## Surface energy, work function and density of states near the Fermi level for a set of films that contain palladium

Below are surface energy, work function and density of states near the Fermi level for 13 films that contain palladium, as obtained from calculations with PBEsol in GPAW 26.7.0.

\begin{tabular}{lrrrrr}
\hline
crystal & crystal structure & film & surface energy (J/m²) & work function (eV) & DOS within 0.2 eV of the Fermi level (states/eV per atom) \\
\hline
Ni3Pd(010) & P2\_1/m & 7.2 Å & 2.32 & 5.05 & 1.700 \\
AuPd2(001) & Cmcm & 7.9 Å & 1.69 & 5.35 & 1.311 \\
TiPdGe(10-10) & P-62m & 3.8 Å & 1.93 & 4.67 & 1.311 \\
Mn2CoPd(110) & P4/mmm & 8.3 Å & 2.20 & 4.69 & 1.026 \\
SrFePdGe2(100) & I-4m2 & 4.2 Å & 1.20 & 3.73 & 0.812 \\
PdIrSi2(010) & Pmn2\_1 & 10.8 Å & 2.42 & 4.98 & 0.550 \\
Mn2AgPdAs2(001) & P-4m2 & 19.5 Å & 0.74 & 4.08 & 0.501 \\
BaPd2As2(100) & I4/mmm & 4.4 Å & 0.71 & 3.46 & 0.491 \\
PdPtBiSb(11-20) & P3m1 & 4.2 Å & 0.62 & 3.92 & 0.478 \\
Ag2Pd3Sn(010) & C2/m & 6.2 Å & 1.34 & 4.61 & 0.436 \\
ZnAlPd(110) & half-Heusler & 10.4 Å & 1.20 & 4.37 & 0.425 \\
PdPtSi(100) & C2/m & 9.8 Å & 1.37 & 4.79 & 0.327 \\
Pd5PtGe3(010) & Amm2 & 11.5 Å & 1.54 & 4.76 & 0.296 \\
\hline
\end{tabular}

Crystals with a larger work function tend to have a higher surface energy as well. PdPtSi(100) and TiPdGe(10-10) do not follow this tendency. PdPtSi(100) has the larger work function (4.79 eV against 4.67 eV), but its surface energy is lower (1.37 J/m² against 1.93 J/m²). The comparison of AuPd2(001) with Mn2CoPd(110) runs against the tendency too: work function is 5.35 eV for AuPd2(001) and 4.69 eV for Mn2CoPd(110), so AuPd2(001) has the larger work function, but surface energy is 1.69 J/m² for AuPd2(001) and 2.20 J/m² for Mn2CoPd(110), which makes it lower for AuPd2(001).